The values below are calculated, not measured. They give the density and mean nearest-neighbour distance of 9 crystals that contain arsenic, from PET-MAD-S 1.6 runs in UPET. Unlike the other columns, the mean atomic mass follows directly from the formula.

| crystal | mean atomic mass (u) | density (g/cm³) | mean nearest-neighbour distance (Å) |
|---|---|---|---|
| Al2Ga4AsP5 (Cm) | 46.9 | 3.8 | 2.369 |
| Si4GeSnAs8 (Pm) | 64.5 | 4.3 | 2.396 |
| CdGeAsP (R3m) | 72.7 | 4.9 | 2.392 |
| AlGa5As6 (Cm) | 68.8 | 5.0 | 2.455 |
| AlGa2In3As6 (P3m1) | 80.0 | 5.2 | 2.511 |
| TaNb2AsO10 (Pm) | 43.0 | 5.4 | 1.824 |
| Ga5Sb4As (Cm) | 91.1 | 5.5 | 2.593 |
| GaIn4Sb3As2 (Cm) | 104.4 | 5.6 | 2.681 |
| In4As3N (Pmm2) | 87.3 | 5.9 | 2.409 |

In4As3N has the highest density in the table, 5.9 g/cm³. Al2Ga4AsP5 has the lowest, 3.8 g/cm³. In most cases, a crystal with a higher density also has a higher mean atomic mass. This is a tendency, not a law. Compare TaNb2AsO10 and CdGeAsP: density 5.4 g/cm³ and 4.9 g/cm³, mean atomic mass 43.0 u and 72.7 u. Here the crystal with the higher density has the lower mean atomic mass, against the trend. CdGeAsP is less dense than TaNb2AsO10 because its atoms take up more room. The volume per atom is 24.54 Å³ for CdGeAsP and 13.29 Å³ for TaNb2AsO10. This is enough to outweigh the heavier atoms of CdGeAsP, since density is mass per atom over volume per atom. The mean density is 5.6 g/cm³ for the 3 crystals that contain indium, and 4.8 g/cm³ for the rest.